### Calculated volume per atom, transverse speed of sound and longitudinal speed of sound of crystals of space group Fm-3m

The table lists the volume per atom, transverse speed of sound and longitudinal speed of sound of 15 crystals of space group Fm-3m, which we calculate with PBE in the unnamed plane-wave code.

| crystal | volume per atom (Å³) | transverse speed of sound (km/s) | longitudinal speed of sound (km/s) |
|---|---|---|---|
| Ba2NbRuO6 | 13.5 | 3.5 | 6.3 |
| Cs2TlMoF6 | 21.9 | 1.4 | 2.9 |
| BaCaRu2O6 | 12.6 | 3.5 | 6.5 |
| Ti6AgAu | 17.0 | 1.6 | 4.5 |
| KSn2BiO6 | 13.7 | 3.4 | 6.0 |
| KScTi2O6 | 11.6 | 5.0 | 8.8 |
| Fe8CN | 10.8 | 1.8 | 4.0 |
| Ba2TaAlO6 | 12.9 | 3.5 | 6.2 |
| AgAu7 | 17.9 | 1.2 | 3.1 |
| Ta3Mo | 17.5 | 2.1 | 4.4 |
| TaMo3 | 16.3 | 3.0 | 5.7 |
| Cs2NaMoF6 | 18.2 | 1.9 | 3.5 |
| Cs2MoCl6 | 33.2 | 1.1 | 2.0 |
| BaSrTi2O6 | 12.6 | 4.4 | 7.5 |
| RuMo3 | 15.4 | 2.8 | 6.0 |

KScTi2O6 has the highest longitudinal speed of sound in the table (8.8 km/s), and Cs2MoCl6 has the lowest longitudinal speed of sound (2.0 km/s). The transverse speed of sound and the longitudinal speed of sound tend to move together: where the transverse speed of sound is higher, the longitudinal speed of sound is usually higher too. A case that does not fit is the comparison of Cs2NaMoF6 (transverse speed of sound 1.9 km/s, longitudinal speed of sound 3.5 km/s) with Ti6AgAu (transverse speed of sound 1.6 km/s, longitudinal speed of sound 4.5 km/s), where the higher transverse speed of sound is accompanied by a lower longitudinal speed of sound. The 3 crystals that contain caesium have a mean longitudinal speed of sound of 2.8 km/s, and the others have one of 5.8 km/s.